**Values of maximum gap near the Fermi level, outward shift of the neighbours and maximum shift of a host atom calculated for point defects in crystals that contain aluminium**

The 15 point defects in crystals that contain aluminium in the table were treated with r2SCAN in VASP, and their maximum gap near the Fermi level, outward shift of the neighbours and maximum shift of a host atom are given as calculated.

| crystal | crystal structure | defect | max. gap near the Fermi level (eV) | mean outward shift of neighbours (Å) | max. shift of a host atom (Å) |
|---|---|---|---|---|---|
| AlGaIn2Sb4 | P-4m2 | Al vacancy, cell of 31 atoms | 0.3 | -0.23 | 0.249 |
| Al2In3As3P2 | R3m | As vacancy (site 2 of 3), cell of 29 atoms | 0.4 | -0.17 | 0.690 |
| Sc4AlN5 | C2/m | N vacancy (next to 1 Al and 5 Sc), cell of 29 atoms | 0.4 | 0.08 | 0.137 |
| Sc3AlN4 | R-3m | N vacancy (next to 3 Al and 3 Sc), cell of 31 atoms | 0.4 | 0.07 | 0.096 |
| AlGa5As6 | P3m1 | As-on-Ga antisite (site 5 of 5), cell of 36 atoms | 0.5 | 0.14 | 0.202 |
| AlAs | zinc blende | Al-on-As antisite, cell of 32 atoms | 0.7 | 0.11 | 0.107 |
| Sc3AlGaN5 | I4mm | Ga vacancy, cell of 49 atoms | 0.7 | 0.23 | 0.266 |
| Al3As2P | I-4m2 | P-on-Al antisite (next to 4 As), cell of 30 atoms | 1.2 | 0.07 | 0.069 |
| AlInAs2 | Pmn2_1 | Al-on-In antisite, cell of 32 atoms | 1.2 | -0.14 | 0.152 |
| Al6As5P | Pm | Al vacancy (site 2 of 6), cell of 23 atoms | 1.3 | 0.02 | 0.244 |
| ScAl5N6 | R3 | N vacancy (site 2 of 4), cell of 23 atoms | 1.4 | -0.03 | 0.141 |
| Al4TeSeS2 | – | Te vacancy, sheet, cell of 31 atoms | 1.5 | -0.30 | 0.454 |
| Al2InN3 | Cmc2_1 | In-on-Al antisite (site 1 of 2), cell of 24 atoms | 1.9 | 0.18 | 0.228 |
| YAlO3 | Imma | O vacancy (5-fold site), cell of 39 atoms | 2.8 | 0.00 | 0.051 |
| AlF3 | ReO3 type | F vacancy, cell of 31 atoms | 5.2 | -0.03 | 0.029 |

Among these crystals, the outward shift of the neighbours is largest for the Ga vacancy in Sc3AlGaN5 (0.23 Å) and smallest for the Te vacancy in Al4TeSeS2 (-0.30 Å). Ranked by maximum shift of a host atom, the crystals show no orderly sequence in outward shift of the neighbours. A mean outward shift of the neighbours of 0.11 Å is found for the 5 crystals that contain nitrogen, compared with -0.05 Å for all others.